### Crystals with the cubic perovskite structure that contain oxygen, band gaps

Table of band gaps for 11 crystals with the cubic perovskite structure that contain oxygen. The calculations were done in VASP with PBE0. The crystal structures were relaxed beforehand with PBE. The mean atomic mass is not a calculated result. It follows directly from the formula.

```
crystal  mean atomic mass (u)  band gap (eV)
SrTiO3                     37            4.0
YAlO3                      33            5.1
PbZrO3                     69            4.2
BaZrO3                     55            5.4
SrSnO3                     51            3.4
HfPbO3                     87            4.2
SnPbO3                     75            3.3
CaTiO3                     27            4.1
KTaO3                      54            4.2
PbTiO3                     61            3.5
BaTiO3                     47            3.9
```

Sorting by mean atomic mass leaves the band gap column without any clear trend. Of all crystals in the table, BaZrO3 has the largest band gap (5.4 eV) and SnPbO3 the smallest band gap (3.3 eV).